## Calculated work function and surface energy for films with (11-20) faces that contain gold

Here are work function and surface energy for 7 films with (11-20) faces that contain gold. None of these are measured. They were calculated with PBEsol in VASP 6.6.1.

```json
[
  {"crystal": "InAuSn(11-20)", "crystal structure": "R-3m", "film": "9.3 Å", "work function (eV)": 4.3, "surface energy (J/m²)": 0.600},
  {"crystal": "In2NiCu2Au(11-20)", "crystal structure": "P3m1", "film": "6.6 Å", "work function (eV)": 4.6, "surface energy (J/m²)": 1.051},
  {"crystal": "AlGaAu(11-20)", "crystal structure": "R-3m", "film": "8.5 Å", "work function (eV)": 4.6, "surface energy (J/m²)": 1.121},
  {"crystal": "InAuSb2(11-20)", "crystal structure": "P3m1", "film": "8.6 Å", "work function (eV)": 4.4, "surface energy (J/m²)": 0.194},
  {"crystal": "MgAu2Sn2Pb(11-20)", "crystal structure": "R3m", "film": "6.9 Å", "work function (eV)": 4.1, "surface energy (J/m²)": 0.710},
  {"crystal": "AgAu(11-20)", "crystal structure": "WC type", "film": "10.1 Å", "work function (eV)": 4.7, "surface energy (J/m²)": 1.132},
  {"crystal": "InAu2Bi(11-20)", "crystal structure": "P-6m2", "film": "8.8 Å", "work function (eV)": 4.3, "surface energy (J/m²)": 0.696}
]
```

Sort the crystals by surface energy. The work function then mostly rises along the list. So a higher surface energy tends to go with a larger work function. Compare MgAu2Sn2Pb(11-20) with InAuSb2(11-20). MgAu2Sn2Pb(11-20) has the higher surface energy: 0.710 J/m² against 0.194 J/m². Its work function is smaller, though: 4.1 eV against 4.4 eV. 4 crystals here contain indium. Their mean surface energy is 0.635 J/m². For the others, it is 0.988 J/m². AgAu(11-20) has the highest surface energy, at 1.132 J/m². InAuSb2(11-20) has the lowest, at 0.194 J/m².